For 6 crystals with the Heusler structure, Fermi velocity and density of states near the Fermi level were calculated with PW91 using ABINIT and are tabulated below. Before these calculations, each structure was relaxed with PBEsol.

```
crystal  mean Fermi velocity (×10⁵ m/s)  DOS within 0.2 eV of the Fermi level (states/eV per atom)
Ni2PdSn                             5.8                                                        0.6
MgZn2Ag                            12.7                                                        0.2
Ni2AuSn                             6.8                                                        0.5
CoNi2Sn                             2.0                                                        1.4
Ni2CuSn                             6.5                                                        0.5
InNi2Sn                             8.5                                                        0.3
```

In most cases a crystal with a higher Fermi velocity has a lower density of states near the Fermi level. The highest Fermi velocity belongs to MgZn2Ag, at 12.7 ×10⁵ m/s. The lowest Fermi velocity belongs to CoNi2Sn, at 2.0 ×10⁵ m/s.